Below are the work function and surface energy of 13 films that contain germanium. None of these numbers are measured. They come from PBEsol calculations done in CP2K 2026.2.

```
crystal          crystal structure    film  work function (eV)  surface energy (J/m²)
Ta3Si4Ge2(001)                C222  19.9 Å                 4.5                  2.643
CoPdSiGe(001)                 P2_1   9.4 Å                 4.6                  1.068
Mo2Si3Ge(010)                 Amm2   9.1 Å                 4.3                  2.279
SiGeSn2(010)                    Cm  11.0 Å                 4.1                  0.541
HfTiGe2(010)                P2_1/m   9.5 Å                 3.7                  1.687
HfNiSiGe(100)               Pmn2_1   5.8 Å                 4.3                  1.451
WSiGe(0001)                 P3_212  11.1 Å                 4.5                  1.669
TiNbGe4(110)                  F222   4.3 Å                 4.5                  1.461
HfPtGe(110)           half-Heusler   8.6 Å                 4.3                  2.199
Cu3Ge(100)                    Pmmn   6.2 Å                 5.0                  1.194
SrPtGe3(100)                  I4mm   4.5 Å                 4.2                  0.866
PtIrGe2(100)                Pmn2_1   5.5 Å                 4.8                  1.759
TiTaSi2Ge2(110)               F222   8.5 Å                 4.4                  2.324
```

Comparing the surface energy with the work function across the table, no obvious trend shows up. The surface energy is almost identical for HfTiGe2(010) (1.687 J/m²) and WSiGe(0001) (1.669 J/m²), while the work function is quite different: 3.7 eV against 4.5 eV.